## Properties of sheets that contain chlorine: layer spacing, energy above the bulk and mean nearest-neighbour distance

This table collects calculated layer spacing, energy above the bulk and mean nearest-neighbour distance for 13 sheets that contain chlorine. All values come from PET-OMat-S+D3(BJ) calculations carried out in UPET.

```
crystal,form,layer spacing (Å),energy above the bulk (J/m²),mean nearest-neighbour distance (Å)
GaTeCl,2 layers,7.1920,0.26,2.35
TiPbI3Cl3,2 layers,6.1968,0.19,2.59
ZnCl2,4 layers,5.8317,0.22,2.47
ScCl3,2 layers,5.9178,0.19,2.49
YCl3,2 layers,5.9810,0.16,2.64
HfNCl,2 layers,8.0167,0.26,2.28
CdHgCl4,2 layers,5.8773,0.20,2.67
Al2Cu2Bi2S3Cl8,2 layers,11.5798,0.24,2.23
ScAlCl6,2 layers,5.8688,0.19,2.36
MgZnCl4,2 layers,5.8409,0.21,2.48
ZrNCl,3 layers,9.1786,0.29,2.33
CdCl2,3 layers,5.8820,0.20,2.66
Zn2NCl,3 layers,6.4657,0.36,2.05
```

- A higher energy above the bulk generally goes with a smaller mean nearest-neighbour distance in this table, with some exceptions.
- The tendency does not hold for CdHgCl4 and TiPbI3Cl3. With an energy above the bulk of 0.20 J/m², CdHgCl4 exceeds TiPbI3Cl3 (0.19 J/m²), while its mean nearest-neighbour distance of 2.67 Å is larger than the 2.59 Å of TiPbI3Cl3.
- A further exception is found in CdCl2 and ScCl3. Although the energy above the bulk of CdCl2 is higher, at 0.20 J/m² compared with 0.19 J/m², its mean nearest-neighbour distance (2.66 Å) is larger than that of ScCl3 (2.49 Å).
- Splitting the table gives a mean energy above the bulk of 0.30 J/m² for the 3 crystals that contain nitrogen and of 0.21 J/m² for all others.